# Crystals of two elements: calculated formation energy, c-axis phonon-limited resistivity at 300 K and mean nearest-neighbour distance

Consider the 7 crystals of two elements in the table below, whose formation energy, c-axis phonon-limited resistivity at 300 K and mean nearest-neighbour distance have been obtained from PBEsol calculations run in the unnamed code.

```
crystal	structure	formation energy (eV/atom)	c-axis phonon-limited resistivity at 300 K (μΩ cm)	mean nearest-neighbour distance (Å)
CuIr	WC type	0.15	29.8	2.63
Ti3C2	R-3m	-0.81	27.6	2.09
PtSn	NiAs type	-0.60	14.2	2.73
IrO2	rutile	-0.88	11.3	1.95
Al2Cu	CdI2 type	-0.10	8.5	2.55
IrRu	R-3m	-0.01	6.2	2.68
NiCu3	I4/mmm	0.01	2.0	2.49
```

If we compare the c-axis phonon-limited resistivity at 300 K with the formation energy, no clear pattern emerges from these crystals.